We calculated the density and mean nearest-neighbour distance of 11 crystals of space group P-4m2 with SevenNet-0+D3(BJ) in SevenNet, and the table collects the results.

| crystal | density (g/cm³) | mean nearest-neighbour distance (Å) |
|---|---|---|
| LaGdPt2Bi2 | 11.715 | 2.9245 |
| AlInBi2 | 6.543 | 2.8175 |
| Nb2Co2SnPb | 9.937 | 2.5680 |
| AlInAs2 | 4.750 | 2.5141 |
| CuAgBr2 | 5.372 | 2.5043 |
| GaAlAs2 | 4.485 | 2.4533 |
| Al2SbP | 3.577 | 2.4411 |
| AlInP2 | 3.721 | 2.4173 |
| Zn2SeS | 4.767 | 2.3729 |
| GaCuS2 | 4.470 | 2.2746 |
| GeSiC2 | 4.654 | 1.9164 |

The mean nearest-neighbour distance ranges from 1.9164 Å for GeSiC2 to 2.9245 Å for LaGdPt2Bi2. Comparing any two crystals, the one with the higher density usually has the larger mean nearest-neighbour distance too. GeSiC2 and Al2SbP go against this tendency: GeSiC2 has the higher density (4.654 g/cm³ against 3.577 g/cm³), yet its mean nearest-neighbour distance, 1.9164 Å, is smaller than that of Al2SbP, 2.4411 Å.